Calculated values of minimum optical phonon frequency, maximum zone-centre phonon frequency without LO shift and mean nearest-neighbour distance for 13 crystals of two elements follow. All runs used vdW-DF-cx in VASP.

| crystal | structure | min. optical phonon at Γ (cm⁻¹) | max. phonon at Γ, no LO shift (cm⁻¹) | mean nearest-neighbour distance (Å) |
|---|---|---|---|---|
| MoN | WC type | 507.57 | 510 | 2.171 |
| VN | WC type | 578.43 | 608 | 2.047 |
| NiTe | NiAs type | 101.33 | 210 | 2.627 |
| RuMo | WC type | 136.21 | 168 | 2.713 |
| TaN | WC type | 531.94 | 557 | 2.223 |
| TiCu | P4/mmm | 200.90 | 248 | 2.665 |
| InN | wurtzite | 81.15 | 557 | 2.163 |
| ZrS2 | CdI2 type | 159.11 | 325 | 2.558 |
| MgTe | wurtzite | 35.44 | 262 | 2.797 |
| ZrSe2 | CdI2 type | 113.41 | 249 | 2.686 |
| SiS2 | CdI2 type | 231.73 | 566 | 2.311 |
| SiGe | wurtzite | 63.78 | 403 | 2.412 |
| SiO2 | CdI2 type | 545.12 | 834 | 1.802 |

The mean nearest-neighbour distance is largest for MgTe (2.797 Å) and smallest for SiO2 (1.802 Å). As a rule, a higher maximum zone-centre phonon frequency without LO shift goes with a smaller mean nearest-neighbour distance in this table. One exception: MgTe has a higher maximum zone-centre phonon frequency without LO shift than NiTe (262 cm⁻¹ against 210 cm⁻¹), while its mean nearest-neighbour distance is larger (2.797 Å against 2.627 Å).